We calculated maximum zone-centre phonon frequency without LO shift and mean nearest-neighbour distance for 16 elemental crystals. The method was optB88-vdW. The program was VASP 6.6.1. The results are listed below.

| crystal | structure | max. phonon at Γ, no LO shift (cm⁻¹) | mean nearest-neighbour distance (Å) |
|---|---|---|---|
| In | hcp | 109 | 3.3623 |
| Sn | hcp | 94 | 3.3587 |
| Sc | hcp | 231 | 3.1766 |
| Sn | I4_1/amd | 119 | 3.0781 |
| Li | hcp | 312 | 3.0406 |
| Te | P3_121 | 126 | 2.9188 |
| Ag | hcp | 158 | 2.9017 |
| Ta | hcp | 184 | 2.8908 |
| Sn | diamond | 175 | 2.8718 |
| Ti | hcp | 188 | 2.8572 |
| Ir | hcp | 193 | 2.7430 |
| Tc | hcp | 142 | 2.7108 |
| Os | hcp | 210 | 2.7011 |
| Ge | diamond | 273 | 2.4895 |
| Si | diamond | 499 | 2.3679 |
| C | diamond | 1283 | 1.5487 |

- Crystals with a higher maximum zone-centre phonon frequency without LO shift mostly have a smaller mean nearest-neighbour distance.
- Sc and Tc are one exception to this. The maximum zone-centre phonon frequency without LO shift of Sc is higher (231 cm⁻¹ against 142 cm⁻¹). Its mean nearest-neighbour distance is larger (3.1766 Å against 2.7108 Å).
- A further case runs against the tendency. For Li, the maximum zone-centre phonon frequency without LO shift is 312 cm⁻¹, and for Ti it is 188 cm⁻¹. The mean nearest-neighbour distance of Li is larger, at 3.0406 Å compared to 2.8572 Å for Ti.
- The maximum zone-centre phonon frequency without LO shift ranges from 94 cm⁻¹ for Sn (hcp) to 1283 cm⁻¹ for C.